## Table of density of states near the Fermi level, change in volume per atom and distance to the site's neighbours for gallium-doped crystals that contain silicon

The table holds calculated density of states near the Fermi level, change in volume per atom and distance to the site's neighbours. It covers 6 gallium-doped crystals that contain silicon. The method is LDA, and the program is the unnamed code.

| crystal | crystal structure | defect | DOS within 0.4 eV of the Fermi level (states/eV per atom) | change in volume (%) | mean distance to neighbours (Å) |
|---|---|---|---|---|---|
| Si3Ge3Sn2C2 | R3m | Ga-doped, cell of 30 atoms | 0.2 | -2.0 | 2.10 |
| WSiGe | Cmmm | Ga-doped, cell of 36 atoms | 0.2 | 0.4 | 2.67 |
| Pt2SiGe | Pmc2_1 | Ga-doped, cell of 32 atoms | 0.2 | -0.3 | 2.63 |
| NiPdSi | P-62m | Ga-doped, cell of 27 atoms | 0.3 | 0.6 | 2.50 |
| Ta2Si | Ibam | Ga-doped, −1% biaxial strain in the (100) plane, cell of 24 atoms | 0.6 | 0.3 | 2.60 |
| CeIr2Si2 | P4/nmm | Ga-doped, cell of 30 atoms | 1.2 | 0.7 | 2.48 |

The change in volume per atom ranges from -2.0 % for Ga-doped Si3Ge3Sn2C2 to 0.7 % for Ga-doped CeIr2Si2. Crystals with a higher density of states near the Fermi level mostly have a larger change in volume per atom as well. Ga-doped Ta2Si and Ga-doped WSiGe run against this tendency. The density of states near the Fermi level of Ga-doped Ta2Si is higher, at 0.6 states/eV per atom against 0.2 states/eV per atom. Yet its change in volume per atom is smaller, at 0.3 % against 0.4 %.